Worked example: minimum direct gaps of crystals that contain bromine

Here are 12 crystals that contain bromine together with their minimum direct gaps. These values are calculated, not measured: the method is HSE06@PBE, and the program is GPAW 26.7.0. Keep in mind that the geometries come from an earlier relaxation with r2SCAN. The mean atomic mass is not a result of the calculations. It follows directly from the chemical formula.

| crystal | mean atomic mass (u) | minimum direct gap (eV) |
|---|---|---|
| CdSbS2Br (C2/m) | 75.6 | 2.32 |
| SnBr2 (rutile) | 92.8 | 2.37 |
| KSn2Br5 (I4/mcm) | 84.5 | 3.30 |
| Hg2IBr (I4mm) | 152.0 | 3.10 |
| CaBr2 (fluorite) | 66.6 | 5.19 |
| KInBr2 (P-3m1) | 78.4 | 3.48 |
| K2SnBr6 (P2_1/c) | 75.1 | 2.87 |
| PbBr2 (rutile) | 122.3 | 3.38 |
| InBr (Cmcm) | 97.4 | 1.88 |
| CsPbBr3 (Pnma) | 116.0 | 3.80 |
| CsBr (CsCl type) | 106.4 | 5.53 |
| Ca2Br3Cl (Pm) | 59.2 | 5.95 |

The largest minimum direct gap in the table belongs to Ca2Br3Cl (5.95 eV). The smallest belongs to InBr (1.88 eV). Plotting mean atomic mass against minimum direct gap for this table would show a scatter without a clear trend.